### Mean nearest-neighbour distance and maximum zone-centre phonon frequency without LO shift of crystals that contain platinum

The table lists mean nearest-neighbour distance and maximum zone-centre phonon frequency without LO shift for 10 crystals that contain platinum. All values were calculated with PET-MAD-S 1.6 in UPET 0.3.1. Calculations of this kind do not establish that a crystal can be made. Some of the crystals here exist only on paper.

| crystal | structure | mean nearest-neighbour distance (Å) | max. phonon at Γ, no LO shift (cm⁻¹) |
|---|---|---|---|
| BaPtSb | P-6m2 | 2.960 | 176.5 |
| Pt2Bi3Sb | R-3 | 2.766 | 170.5 |
| PtMo | Pmma | 2.729 | 215.8 |
| Sr2PtGe3 | P6/mmm | 2.701 | 266.3 |
| LaPt2SiGe | Pmm2 | 2.642 | 302.0 |
| Zn4PtTe4Se | P4mm | 2.626 | 196.8 |
| Hf2NiPtGe2 | P-4m2 | 2.559 | 242.1 |
| Al4CuPt | R-3m | 2.510 | 286.6 |
| Pt2SiGe | Pm | 2.458 | 368.5 |
| PtSi | Pnma | 2.430 | 382.0 |

As a rule, the mean nearest-neighbour distance is smaller in crystals whose maximum zone-centre phonon frequency without LO shift is higher. Compare Sr2PtGe3 with Zn4PtTe4Se. The maximum zone-centre phonon frequency without LO shift is 266.3 cm⁻¹ for Sr2PtGe3 and 196.8 cm⁻¹ for Zn4PtTe4Se, so it is higher for Sr2PtGe3. The mean nearest-neighbour distance is 2.701 Å for Sr2PtGe3 and 2.626 Å for Zn4PtTe4Se, which is larger for Sr2PtGe3. Consider the 3 crystals that contain silicon. Their maximum zone-centre phonon frequency without LO shift averages 350.8 cm⁻¹. The remaining crystals average 222.1 cm⁻¹. For PtSi, the maximum zone-centre phonon frequency without LO shift is 382.0 cm⁻¹. No other crystal in the table reaches this value. At the other end, Pt2Bi3Sb has the lowest maximum zone-centre phonon frequency without LO shift, 170.5 cm⁻¹.